Data set of crystals that contain oxygen: formation energy, mean nearest-neighbour distance and density

The table below gives formation energy, mean nearest-neighbour distance and density for 7 crystals that contain oxygen, calculated with r2SCAN using VASP 6.6.1. Keep in mind that the mean atomic mass is fixed by the formula alone and is not a calculated result.

```
crystal     structure  formation energy (eV/atom)  mean nearest-neighbour distance (Å)  density (g/cm³)  mean atomic mass (u)
TaWO4            Pmmm                     −2.3900                                1.991            10.36                 71.46
Zr3SnPb2O9      P-3m1                     −2.6502                                2.193             7.26                 63.38
HfGe2SnO8          P2                     −2.2978                                1.916             7.45                 47.54
SrAl2PbO6       I-42m                     −2.5721                                2.001             6.97                 44.48
HfV3O8           C2/m                     −2.9220                                1.930             6.09                 38.28
LiRhO2           R-3m                     −1.4742                                2.091             6.24                 35.46
Mg3ZnO4          P3m1                     −2.5939                                1.970             3.55                 25.29
```

Across the table, a higher mean atomic mass tends to go with a higher density. Zr3SnPb2O9 and HfGe2SnO8 are an example where the tendency fails: the mean atomic mass of Zr3SnPb2O9 is higher (63.38 u against 47.54 u), and still its density, 7.26 g/cm³, is lower than the 7.45 g/cm³ found for HfGe2SnO8.